### Calculated substitution energy and maximum gap near the Fermi level for point defects in crystals that contain sulfur

I calculated the substitution energy and maximum gap near the Fermi level of 9 point defects in crystals that contain sulfur with r2SCAN. The program used was GPAW. The results are collected in the table.

<table>
<tr><th>crystal</th><th>crystal structure</th><th>defect</th><th>substitution energy (eV)</th><th>max. gap near the Fermi level (eV)</th></tr>
<tr><td>Sr2SnS4</td><td>Ama2</td><td>Ga-doped, cell of 28 atoms</td><td>0.8</td><td>2.986</td></tr>
<tr><td>CaLa2S4</td><td>I-42d</td><td>Na-doped, cell of 28 atoms</td><td>3.4</td><td>2.590</td></tr>
<tr><td>Be3Te2S</td><td>Cc</td><td>Li-doped, cell of 36 atoms</td><td>0.3</td><td>2.244</td></tr>
<tr><td>Pt3Se4S2</td><td>–</td><td>Te-doped, sheet, cell of 27 atoms</td><td>0.1</td><td>1.439</td></tr>
<tr><td>Mg2Hg2SeS3</td><td>Fmm2</td><td>Br-doped, cell of 32 atoms</td><td>0.5</td><td>1.338</td></tr>
<tr><td>ZnCd3Se2S2</td><td>P3m1</td><td>Mg-doped, cell of 32 atoms</td><td>−1.6</td><td>1.255</td></tr>
<tr><td>Cu3TeS3Cl</td><td>R3m</td><td>Br-doped, cell of 32 atoms</td><td>0.4</td><td>1.029</td></tr>
<tr><td>NaNbS2</td><td>P6_3/mmc</td><td>Li-doped, cell of 32 atoms</td><td>−0.1</td><td>0.803</td></tr>
<tr><td>Cu2HgSiS4</td><td>Pmn2_1</td><td>In-doped, cell of 32 atoms</td><td>0.1</td><td>0.476</td></tr>
</table>

The table spans values of the substitution energy from −1.6 eV to 3.4 eV. The top value is found for Na-doped CaLa2S4. The bottom value is found for Mg-doped ZnCd3Se2S2. Crystals with a higher substitution energy tend to have a larger maximum gap near the Fermi level as well. This is a general trend and not a strict rule. One exception can be seen when Br-doped Cu3TeS3Cl is compared with Te-doped Pt3Se4S2. Br-doped Cu3TeS3Cl has the higher substitution energy, 0.4 eV against 0.1 eV. But its maximum gap near the Fermi level is smaller, 1.029 eV against 1.439 eV.